The following table brings together 8 crystals of space group P6_3mc, with density and band gap for each, as calculated with r2SCAN in the unnamed program.

| crystal | density (g/cm³) | band gap (eV) |
|---|---|---|
| H4NF | 1.0 | 6.56 |
| AlN | 3.3 | 4.67 |
| BN | 3.5 | 6.08 |
| ZnS | 4.1 | 2.72 |
| NaFeN | 4.1 | 0.55 |
| CdSe | 5.5 | 1.07 |
| ZnO | 5.7 | 1.18 |
| GaN | 6.1 | 2.26 |

- As a rule, crystals with a higher density here have a smaller band gap, though the pattern is not without exceptions.
- The trend does not always hold. GaN has a higher density than NaFeN (6.1 g/cm³ against 4.1 g/cm³), yet its band gap is larger: 2.26 eV compared with 0.55 eV.
- Taken as a group, the 5 crystals that contain nitrogen reach an average density of 3.6 g/cm³, whereas the rest average 5.1 g/cm³.
- Going down the group for one element while the rest stays fixed gives an uneven path for the density: BN 3.5 g/cm³, AlN 3.3 g/cm³, GaN 6.1 g/cm³.